The following table reports calculated values of the maximum shift of a host atom and maximum gap near the Fermi level for 14 point defects in crystals that contain phosphorus, obtained at the PBEsol level in VASP 6.6.1.

```
crystal      crystal structure                                                                  defect  max. shift of a host atom (Å)  max. gap near the Fermi level (eV)
B3P2N                     Imm2                         P-on-B antisite (next to 2 N), cell of 30 atoms                           0.50                               0.842
In5AsP4                     Cm                              In vacancy (site 4 of 5), cell of 29 atoms                           0.31                               0.417
GaInP2                      Pm                              Ga vacancy (site 3 of 3), cell of 23 atoms                           0.28                               0.585
NiP2O6                    C2/c                              Ni vacancy (site 2 of 2), cell of 35 atoms                           0.64                               3.138
MoPO5                     P4/n                                             P vacancy, cell of 27 atoms                           0.18                               2.588
Al3AsP2                   P3m1                     Al vacancy (next to 3 As and 1 P), cell of 23 atoms                           0.21                               0.826
Ga4As3P                  P-43m                                             P vacancy, cell of 31 atoms                           0.20                               0.495
AlGaIn2AsP3               Amm2                                     Al-on-In antisite, cell of 32 atoms                           0.14                               0.771
TiPN3                     Amm2                                       Li interstitial, cell of 31 atoms                           0.18                               0.656
GaIn3P4                  P-43m                                       He interstitial, cell of 33 atoms                           0.03                               0.810
GaP                       R-3m  P vacancy, +0.75% biaxial strain in the (0001) plane, cell of 27 atoms                           0.45                               0.551
AlGa2As2P                 Imm2                                     Ga-on-Al antisite, cell of 30 atoms                           0.01                               1.187
GaAlP2                     R3m              Ga-on-P antisite (next to 3 Al and 1 Ga), cell of 28 atoms                           0.12                               0.685
AlGaInP3                  P3m1                                            In vacancy, cell of 23 atoms                           0.38                               0.905
```

At one end of the range of maximum gaps near the Fermi level stands the Ni vacancy in NiP2O6 with 3.138 eV, at the other the In vacancy in In5AsP4 with 0.417 eV. No consistent connection between the maximum shift of a host atom and the maximum gap near the Fermi level emerges from these data.